**Computed minimum direct gaps of crystals that contain tellurium**

For 9 crystals that contain tellurium, we calculated the minimum direct gaps with LDA+SOC, using GPAW 26.7.0. The results are collected in the table. The structures used here come from an earlier relaxation with rev-vdW-DF2, not with the method of the present calculations. You do not need a calculation for the mean atomic mass: it is determined by the formula alone.

| crystal | structure | minimum direct gap (eV) | mean atomic mass (u) |
|---|---|---|---|
| WMoTe4 | P-6m2 | 0.661 | 131.70 |
| MoTe2 | P6_3/mmc | 0.933 | 117.05 |
| Zn2GeTe3 | P3m1 | 0.609 | 97.70 |
| GeTe | Pnma | 0.359 | 100.11 |
| MoTeSe | P6_3mc | 1.136 | 100.84 |
| Ge4TeSe2S | Pm | 0.554 | 76.02 |
| WMo3Te5Se3 | P3m1 | 0.673 | 112.22 |
| GeTe | Cmcm | 0.518 | 100.11 |
| Ge2TeSe | P2_1/m | 0.265 | 87.96 |

- Crystals with a higher mean atomic mass tend to have a larger minimum direct gap as well.
- One exception is WMoTe4, whose mean atomic mass of 131.70 u is higher than the 100.84 u of MoTeSe, whilst its minimum direct gap, 0.661 eV, is smaller than 1.136 eV.
- Comparing GeTe (Pnma) with Ge4TeSe2S gives another case of this kind. Of the two, GeTe (Pnma) has the higher mean atomic mass (100.11 u, compared with 76.02 u), yet its minimum direct gap (0.359 eV) is smaller than that of Ge4TeSe2S (0.554 eV).
- The largest minimum direct gap in the table belongs to MoTeSe and the smallest minimum direct gap to Ge2TeSe.